The table lists the effective electron mass, minimum direct gap and mean nearest-neighbour distance of 7 crystals of space group P4mm that contain oxygen, calculated with PBEsol in Quantum ESPRESSO.

| crystal | electron mass (mₑ) | minimum direct gap (eV) | mean nearest-neighbour distance (Å) |
|---|---|---|---|
| BaZrCl2O2 | 0.742 | 1.83 | 2.49 |
| Ba2TiPbO6 | 0.442 | 1.56 | 2.14 |
| Mg2ZnCdO4 | 0.247 | 2.12 | 2.10 |
| ZrSnO3 | 0.334 | 2.04 | 2.09 |
| CaZrO3 | 0.651 | 3.80 | 2.08 |
| Ti2SnPb3O9 | 0.770 | 2.10 | 2.04 |
| CaTiO3 | 0.641 | 2.89 | 1.97 |

The mean nearest-neighbour distance ranges from 1.97 Å for CaTiO3 to 2.49 Å for BaZrCl2O2. In most cases, a crystal with a larger minimum direct gap shows a smaller mean nearest-neighbour distance. Compare BaZrCl2O2 with Ba2TiPbO6: the minimum direct gap is 1.83 eV for BaZrCl2O2 and 1.56 eV for Ba2TiPbO6, while the mean nearest-neighbour distance is 2.49 Å and 2.14 Å. So the crystal with the larger minimum direct gap here has the larger mean nearest-neighbour distance.